Crystals that contain silver: mean nearest-neighbour distance, density and density of states near the Fermi level

This table contains mean nearest-neighbour distance, density and density of states near the Fermi level of 10 crystals that contain silver. The values come from r2SCAN calculations run in GPAW 26.7.0.

```
crystal        structure  mean nearest-neighbour distance (Å)  density (g/cm³)  DOS within 0.2 eV of the Fermi level (states/eV per atom)
Cs2RbAgF6          Fm-3m                                 2.39              4.6                                                       1.00
ZnAgP       half-Heusler                                 2.58              6.4                                                       0.04
V3Ag          Cu3Au type                                 2.73              7.5                                                       1.66
LiAg2Ge          Heusler                                 2.76              7.6                                                       0.24
LiCdAg2          Heusler                                 2.83              8.0                                                       0.29
MgCdAg2          Heusler                                 2.88              8.0                                                       0.25
InCu2Ag            F-43m                                 2.72              9.4                                                       0.26
CuAg              P4/mmm                                 2.72              9.8                                                       0.28
CuAgPdBi           F-43m                                 2.86             11.2                                                       0.28
In2AgAu4Sn          Pmm2                                 2.80             12.5                                                       0.32
```

V3Ag has the highest density of states near the Fermi level, at 1.66 states/eV per atom. ZnAgP has the lowest, at 0.04 states/eV per atom. In this table, density of states near the Fermi level and mean nearest-neighbour distance appear unrelated.